Calculated longitudinal speed of sound, volume per atom, elastic constant C13 and elastic constant C33 of crystals of three elements

This table gives 10 crystals of three elements and their longitudinal speed of sound, volume per atom, elastic constant C13 and elastic constant C33. All values come from PBE calculations run in SIESTA.

```
crystal   structure  longitudinal speed of sound (km/s)  volume per atom (Å³)  C13 (GPa)  C33 (GPa)
LaPtSb        P-6m2                                3.54                 26.09      44.04         99
BaCd2As2      P-3m1                                3.85                 27.98      29.74         83
Sc2Te2Se      P-6m2                                3.97                 31.16      12.08        128
RbLiS      P6_3/mmc                                4.18                 25.82      11.15         40
CuPbO2       P4/mmm                                4.42                 14.18      62.04        131
KSbO3           R-3                                4.88                 16.49      22.93         75
KLiS       P6_3/mmc                                5.41                 23.38      13.60         38
YInN2          R-3m                                6.06                 14.01      75.80        281
ScIn3O6          R3                                6.17                 13.13      98.74        200
ScInO3          R32                                6.74                 12.75     104.27        213
```

- Of the crystals in the table, ScInO3 has the highest longitudinal speed of sound, at 6.74 km/s. LaPtSb has the lowest, at 3.54 km/s.
- Most crystals with a higher longitudinal speed of sound show a smaller volume per atom.
- The tendency does not hold for Sc2Te2Se and LaPtSb. The longitudinal speed of sound of Sc2Te2Se is higher: 3.97 km/s against 3.54 km/s. But its volume per atom is larger: 31.16 Å³ against 26.09 Å³.
- The mean longitudinal speed of sound is 6.32 km/s for the 3 crystals that contain indium. It is 4.32 km/s for the rest.